Table of transverse speeds of sound for crystals that contain aluminium

We look at 9 crystals that contain aluminium. The table gives their transverse speeds of sound. The values were calculated in UPET with PET-OMat-S. The mean atomic mass does not come from the calculations. It is found from the formula alone.

| crystal | mean atomic mass (u) | transverse speed of sound (km/s) |
|---|---|---|
| Al2O3 (R-3c) | 20.39 | 6.200 |
| Al6AsP5 (Cm) | 32.64 | 4.240 |
| Y2ScAl2InN6 (C2/m) | 39.63 | 4.324 |
| Sr4AlGa3Si4H4 (P3m1) | 43.94 | 3.325 |
| Al3Mo3Si2Ge (C2) | 55.29 | 4.020 |
| Al2SbAs (Pmm2) | 62.66 | 2.923 |
| InAlSb2 (R3m) | 96.33 | 2.118 |
| AlGa2In2Sb5 (I-4m2) | 100.49 | 2.090 |
| Eu2AlHg (Heusler) | 132.87 | 1.620 |

Sort the crystals by transverse speed of sound. The mean atomic mass then mostly falls. So a higher transverse speed of sound tends to mean a lower mean atomic mass. Compare Y2ScAl2InN6 and Al6AsP5. The transverse speed of sound is higher for Y2ScAl2InN6, 4.324 km/s against 4.240 km/s. Still, the mean atomic mass of Y2ScAl2InN6 is higher, 39.63 u against 32.64 u. Of all the crystals, Al2O3 has the highest transverse speed of sound. It is 6.200 km/s. At the other end stands Eu2AlHg, with 1.620 km/s.